## Summary of volume per atom, density and formation energy across crystals that contain zinc

The table lists volume per atom, density and formation energy for 13 crystals that contain zinc, calculated with SevenNet-0 in SevenNet 0.13.0.

| crystal | volume per atom (Å³) | density (g/cm³) | formation energy (eV/atom) |
|---|---|---|---|
| Zn2SnPbAs4 (Ama2) | 27.3 | 5.755 | -0.1032 |
| ZnGeAs2 (P-4m2) | 23.6 | 5.073 | -0.1657 |
| ZrZn3 (Cu3Au type) | 16.8 | 7.085 | -0.2608 |
| ZnHg2Se3 (P3m1) | 28.3 | 6.872 | -0.3566 |
| CdZnS2 (R-3m) | 18.7 | 5.364 | -0.4966 |
| MgZnHgTe3 (Cm) | 33.5 | 5.558 | -0.5109 |
| MgZnTe2 (P3m1) | 32.0 | 4.476 | -0.6917 |
| MgZn3Se2S2 (Amm2) | 22.6 | 4.059 | -0.8914 |
| Y4ZnN4O (P-43m) | 14.7 | 5.552 | -1.0920 |
| ZnAl2SiO6 (P4/mmm) | 9.7 | 4.153 | -1.2659 |
| Mg2Zn3CdO6 (P31m) | 13.0 | 4.816 | -1.7930 |
| MgZnO2 (Cm) | 12.3 | 4.101 | -2.0700 |
| Ba3Mg2ZnB3O9F3 (R3) | 14.1 | 4.265 | -2.8630 |

As a rule, though not without exceptions, a crystal with a larger volume per atom also has a higher formation energy. The comparison between MgZnHgTe3 and ZnGeAs2 breaks the pattern. The volume per atom is 33.5 Å³ for MgZnHgTe3 and 23.6 Å³ for ZnGeAs2, but the formation energy of MgZnHgTe3, -0.5109 eV/atom, is lower than the -0.1657 eV/atom found for ZnGeAs2.

ZrZn3 and MgZnTe2 give one more exception. Although the volume per atom of MgZnTe2 is larger (32.0 Å³ compared with 16.8 Å³), the formation energy of MgZnTe2 is lower: -0.6917 eV/atom compared with -0.2608 eV/atom for ZrZn3. Of all entries, MgZnHgTe3 has the largest volume per atom at 33.5 Å³, while ZnAl2SiO6 has the smallest at 9.7 Å³.